Summary of formation energy, density of states near the Fermi level and volume per atom for crystals of two elements

We calculated the formation energy, density of states near the Fermi level and volume per atom of 13 crystals of two elements with WC, using GPAW, and the results are given below. Unlike the other columns, the mean atomic mass was fixed by the formula alone.

| crystal | formation energy (eV/atom) | DOS within 0.2 eV of the Fermi level (states/eV per atom) | mean atomic mass (u) | volume per atom (Å³) |
|---|---|---|---|---|
| SiSn (P3m1) | 0.12 | 0.178 | 73.4 | 26.713 |
| TaC (rock salt) | −0.68 | 0.317 | 96.5 | 11.015 |
| Al5Mo (R32) | −0.24 | 0.263 | 38.5 | 15.255 |
| VH (rock salt) | −0.23 | 0.792 | 26.0 | 7.496 |
| Al2Mo (I4/mmm) | −0.09 | 0.923 | 50.0 | 15.174 |
| Ni3Pd (Cu3Au type) | 0.04 | 1.618 | 70.6 | 11.633 |
| Al2Rh (P4/mmm) | −0.69 | 0.419 | 52.3 | 16.726 |
| WS3 (ReO3 type) | −0.05 | 0.633 | 70.0 | 25.068 |
| MnRu (CsCl type) | 0.11 | 0.636 | 78.0 | 12.968 |
| BP (rock salt) | 0.57 | 0.375 | 20.9 | 9.956 |
| TiMo (CsCl type) | −0.05 | 1.716 | 71.9 | 15.345 |
| Pt7Sn (Fm-3m) | −0.20 | 1.118 | 185.5 | 15.688 |
| Ge3Sn (P-4m2) | 0.04 | 0.057 | 84.1 | 25.744 |

Of all entries, the formation energy was highest for BP (0.57 eV/atom) and lowest for Al2Rh (−0.69 eV/atom). We saw no clear link between the formation energy and the volume per atom of these crystals. The mean formation energy was −0.34 eV/atom for the 3 crystals that contain aluminium, against −0.03 eV/atom for the rest.